# The change in volume per atom and distance to the site's neighbours of some selenium-doped crystals

Below are 9 selenium-doped crystals. Their change in volume per atom and distance to the site's neighbours come from calculations with PET-OMat-S in UPET.

| crystal | crystal structure | defect | change in volume (%) | mean distance to neighbours (Å) |
|---|---|---|---|---|
| Al4SbAsP2 | R3m | Se-doped, cell of 32 atoms | -1.46 | 2.5665 |
| Ga5As4P | Cm | Se-doped, cell of 50 atoms | 0.43 | 2.5920 |
| ZnCd5S6 | P3m1 | Se-doped, cell of 36 atoms | 0.76 | 2.5981 |
| GaInS3 | R32 | Se-doped, cell of 30 atoms | 0.94 | 2.6897 |
| Ga2AsN | P3m1 | Se-doped, cell of 32 atoms | 1.00 | 2.4853 |
| Au2P3 | C2/m | Se-doped, cell of 30 atoms | 1.42 | 2.4110 |
| GeO2 | Pbcn | Se-doped, cell of 24 atoms | 3.38 | 2.0272 |
| BaLa2PdO5 | P4/mbm | Se-doped, cell of 36 atoms | 4.08 | 2.3150 |
| Al2CO | Ima2 | Se-doped, cell of 32 atoms | 5.85 | 2.3540 |

Crystals with a larger change in volume per atom mostly have a smaller distance to the site's neighbours. This is a trend, not a strict rule. Se-doped GaInS3 and Se-doped Al4SbAsP2 go against this trend. The change in volume per atom of Se-doped GaInS3 is larger (0.94 % against -1.46 %). But its distance to the site's neighbours is larger (2.6897 Å against 2.5665 Å). Of the crystals in the table, 3 contain oxygen. On average, their distance to the site's neighbours is 2.2321 Å. For the remaining ones it is 2.5571 Å. The distance to the site's neighbours is largest for Se-doped GaInS3, at 2.6897 Å. It is smallest for Se-doped GeO2, at 2.0272 Å.